We compute the shear modulus and lattice parameter c of 9 crystals of space group P3m1 that contain chlorine with PBEsol, using VASP 6.6.1, and collect the results in the table below.

```
crystal    shear modulus (GPa)  c (Å)
CsTiTlCl6                    5  5.964
Ag2ICl                       4  7.059
Ca2BiCl                      9  7.319
Ca2SbCl                      9  7.298
CuAgBrCl                     7  6.829
Cu2BrCl                     11  6.346
Ca2AsCl                     10  7.230
Ca2PCl                      10  7.205
Mg2AsCl                     12  6.495
```

The lattice parameter c and the shear modulus show no clear relation in this table.